We report the maximum atomic spin moment, degree of spin polarisation near the Fermi level and density of states near the Fermi level of 6 crystals of four elements. All values were obtained from LDA calculations performed with the unnamed plane-wave code. All calculations were performed on structures previously relaxed at the r2SCAN level.

| crystal | max. spin moment of an atom (μB) | degree of spin polarisation (%) | DOS within 0.2 eV of the Fermi level (states/eV per atom) |
|---|---|---|---|
| FeNi4Pd2Pt (P4mm) | 2.905 | 49.8 | 1.33 |
| Ba2NbRuO6 (P4/mmm) | 0.243 | 4.7 | 0.44 |
| Ba2HfRuO6 (P4/mmm) | 0.289 | 5.4 | 0.47 |
| Ba2TiRuO6 (P4/mmm) | 0.105 | 4.2 | 0.42 |
| Ba2ZrRuO6 (P4/mmm) | 0.320 | 5.1 | 0.47 |
| CoNi4Pd2Pt (P4mm) | 1.900 | 59.4 | 1.50 |

A higher degree of spin polarisation near the Fermi level is, for the most part, accompanied by a higher density of states near the Fermi level. Of all entries, CoNi4Pd2Pt shows the highest density of states near the Fermi level, 1.50 states/eV per atom, whereas the density of states near the Fermi level of Ba2TiRuO6, 0.42 states/eV per atom, is the lowest.